In this section I turn to 10 films with (100) faces. Their minimum direct gap and mean nearest-neighbour distance, as listed below, come from calculations with PBEsol that I carried out in Quantum ESPRESSO.

```
crystal         crystal structure                    film  minimum direct gap (eV)  mean nearest-neighbour distance (Å)
AlB2N3(100)                 I-4m2                   8.1 Å                      1.5                                1.588
TiO2(100)                       –  12 Å, O at the surface                      2.0                                1.843
YSc4N5(100)                  C2/m                  13.9 Å                      0.3                                2.139
SrBrF(100)                 P4/nmm                   4.2 Å                      4.8                                2.619
ScBS3(100)                  I-4m2                   3.4 Å                      1.1                                2.013
Mg4ZnO5(100)                 C2/m                   4.3 Å                      0.6                                1.857
Li2SnO3(100)               Cmc2_1                  15.1 Å                      2.2                                1.923
YAlO3(100)                   Pnma                   8.0 Å                      3.5                                1.935
CaCdF4(100)                  C2/m                  12.5 Å                      4.3                                2.321
MgHg2Te2S(100)               Imm2                   4.5 Å                      1.0                                2.586
```

The minimum direct gap gives little indication of the mean nearest-neighbour distance here. The two do not appear to be related in any clear way.